**Computed lattice parameter a and density of crystals with the bcc structure**

The following table summarizes calculated lattice parameter a and density for 17 crystals with the bcc structure. The calculations employed CHGNet 0.3.0 as implemented in the chgnet package.

| crystal | a (Å) | density (g/cm³) |
|---|---|---|
| Ir | 3.115 | 21.13 |
| Pt | 3.176 | 20.23 |
| Ru | 3.057 | 11.75 |
| Bi | 4.011 | 10.76 |
| Mo | 3.169 | 10.02 |
| Ag | 3.302 | 9.95 |
| Nb | 3.330 | 8.35 |
| Sb | 3.800 | 7.37 |
| Sn | 3.816 | 7.09 |
| In | 3.832 | 6.78 |
| Zr | 3.581 | 6.59 |
| As | 3.375 | 6.47 |
| La | 4.217 | 6.15 |
| Ti | 3.270 | 4.55 |
| Sr | 4.762 | 2.69 |
| Na | 4.210 | 1.02 |
| K | 5.237 | 0.90 |

Among the crystals considered, Ir has the highest density (21.13 g/cm³), while K has the lowest (0.90 g/cm³). The lattice parameter a generally runs counter to the density, being smaller in crystals whose density is higher. This tendency is not without exceptions. Although Bi has the higher density (10.76 g/cm³ against 4.55 g/cm³ for Ti), its lattice parameter a of 4.011 Å is larger than that of Ti, 3.270 Å.